**Computed volume per atom and density across crystals of space group P6/mmm**

We report the volume per atom and density of 12 crystals of space group P6/mmm, calculated at the PBE level with VASP 6.6.1. The mean atomic mass is not a calculated result but follows from the formula.

```
crystal  volume per atom (Å³)  mean atomic mass (u)  density (g/cm³)
YPt3F2                  16.89                   119            11.67
La5O                    28.20                   118             6.97
Rh2Ru                   14.25                   102            11.92
YCu2Sb3                 23.71                    97             6.79
SnSe2                   25.36                    92             6.04
Ga2Mo                   15.37                    78             8.48
Mg2Te3O                 28.48                    75             4.35
LaH                     28.86                    70             4.03
Al3Sb2P                 26.12                    59             3.77
ScNb2O3                 12.50                    46             6.17
B2Br                    14.11                    34             3.98
TiBH                     7.83                    20             4.22
```

Crystals with a higher mean atomic mass tend to have a higher density as well. This does not hold for Al3Sb2P and TiBH: Al3Sb2P has the higher mean atomic mass (59 u against 20 u), but its density is lower (3.77 g/cm³ against 4.22 g/cm³). Although its atoms are heavier, Al3Sb2P is the less dense of the two. The reason is its larger volume per atom, 26.12 Å³ against 7.83 Å³ for TiBH, since density equals mean atomic mass over volume per atom. Likewise, YCu2Sb3 shows a higher mean atomic mass than Ga2Mo (97 u versus 78 u), while its density (6.79 g/cm³) is lower than that of Ga2Mo (8.48 g/cm³). YCu2Sb3 is less dense than Ga2Mo despite its heavier atoms because each atom takes up more room, 23.71 Å³ against 15.37 Å³. Density is mean atomic mass divided by volume per atom, so the larger volume accounts for the difference. With 11.92 g/cm³, the density of Rh2Ru is the highest in the set. At the other end, Al3Sb2P has 3.77 g/cm³. Nearly the same mean atomic mass (119 u, 118 u) does not imply similar density, as YPt3F2 (11.67 g/cm³) and La5O (6.97 g/cm³) show. With PBE, calculated volumes tend to be slightly too large, which makes densities slightly too low.